The table below lists the effective electron mass and band gap of 7 crystals that contain boron, and every value in it was calculated with LDA in CP2K 2026.2. The structures used here were not relaxed with the same method but had been relaxed beforehand with r2SCAN+rVV10.

```
crystal,electron mass (mₑ),band gap (eV)
B2PN (C2/m),0.25,0.51
GaB2PN2 (Amm2),0.34,0.85
AlB2PN2 (Amm2),0.34,0.76
GaBN2 (P-62m),0.36,2.14
GaBN2 (C2/m),0.49,2.36
AlBN2 (Pmm2),0.51,2.76
AlB2N3 (Cm),0.96,2.05
```

Of all the crystals listed, AlBN2 has the largest band gap (2.76 eV) and B2PN the smallest (0.51 eV). The effective electron mass and the band gap generally go up together here: where the effective electron mass is larger, the band gap is usually larger too. The comparison of AlB2N3 with GaBN2 (C2/m) goes against the trend. Although AlB2N3 has the larger effective electron mass of the two, 0.96 mₑ rather than 0.49 mₑ, its band gap is smaller: 2.05 eV against 2.36 eV. It can also help to split the table into groups. The 3 crystals that contain phosphorus have a mean band gap of 0.71 eV, while the rest have a mean of 2.33 eV.